Here we look at 10 crystals that contain ruthenium. For each one, the density, mean nearest-neighbour distance and net spin moment per atom were computed with PBEsol, using SIESTA, and the results are collected in the table.

```
crystal           structure  density (g/cm³)  mean nearest-neighbour distance (Å)  net moment per atom (μB)
Fe2RuBiO6                R3              7.6                               1.9843                      0.10
Ba2TaRuO6             Fm-3m              8.3                               2.1677                      0.10
MnCoRu2                P3m1             11.0                               2.4615                      0.12
BaRuO3     cubic perovskite              7.5                               2.1608                      0.30
CoCu4Ru                R-3m              8.2                               2.3576                      0.49
LaMnRuSi2             I-4m2              6.8                               2.5536                      0.49
Co2RhRu                Cmmm             11.3                               2.5481                      0.51
Co2CuRu                C2/m             10.2                               2.5147                      0.68
MnCoPtRu               P4mm             13.3                               2.5422                      1.07
MnRu              CsCl type             10.0                               2.5611                      1.53
```

Sort the rows by mean nearest-neighbour distance and the net spin moment per atom mostly climbs along with it, so a larger mean nearest-neighbour distance usually means a larger net spin moment per atom. LaMnRuSi2 and Co2CuRu run against this tendency. LaMnRuSi2 has the larger mean nearest-neighbour distance of the two (2.5536 Å and 2.5147 Å), while its net spin moment per atom is smaller (0.49 μB and 0.68 μB). Splitting the table helps here. Crystals that contain oxygen, 3 in all, average 0.17 μB in net spin moment per atom, and the rest average 0.70 μB.